The table below lists the mean nearest-neighbour distance and surface energy of 12 films that contain aluminium, calculated with SevenNet-l3i5 in SevenNet 0.13.0.

```
crystal       crystal structure    film  mean nearest-neighbour distance (Å)  surface energy (J/m²)
TaAl(110)                P4/mmm   6.0 Å                               2.8296                  2.004
ThAl2(11-20)             P6/mmm   8.8 Å                               2.7964                  1.183
Al3Ga2(010)                C2/m  10.3 Å                               2.7648                  0.530
AlAg(11-20)             WC type   8.8 Å                               2.6806                  0.894
TiAl4Cu(010)               Amm2   5.9 Å                               2.6618                  1.275
AlPt(110)                P4/mmm  11.4 Å                               2.6222                  1.049
AlCu(110)                P4/mmm  14.0 Å                               2.5816                  1.195
Al2Pt(111)         antifluorite  10.2 Å                               2.5191                  0.987
Al3Cu2(0001)              P-3m1  15.0 Å                               2.4778                  1.236
AlNi(110)             CsCl type  10.0 Å                               2.4729                  1.497
Al2CoRu(110)            Heusler   6.2 Å                               2.4654                  2.095
AlP(11-20)             wurtzite  11.7 Å                               2.3529                  0.821
```

The mean nearest-neighbour distance ranges from 2.3529 Å for AlP(11-20) to 2.8296 Å for TaAl(110). Within this table there is no discernible connection between the surface energy and the mean nearest-neighbour distance.